For this table we took 7 crystals of four elements and ran rSCAN calculations in VASP 6.6.1 to get their band gaps. We did not relax the structures in these runs. That had been done beforehand with r2SCAN. The mean atomic mass in the table was not a calculated result. It followed directly from the formula.

```
crystal      structure  mean atomic mass (u)  band gap (eV)
MgHf2ZnO6           R3                 54.27           4.95
InCd2AgSe4       I-42m                 95.42           0.62
GaGe2SbTe5          Cm                108.30           0.24
Si2Ge4SnPb         I-4                 84.07           0.16
GeSnSb4Se8        P2/m                 93.58           0.00
Ta4NbVN6           P-6                 79.31           0.00
Ga4In2Sb3N3         Cm                 76.32           0.00
```

We looked for a link between mean atomic mass and band gap and, for these crystals, did not find a clear one.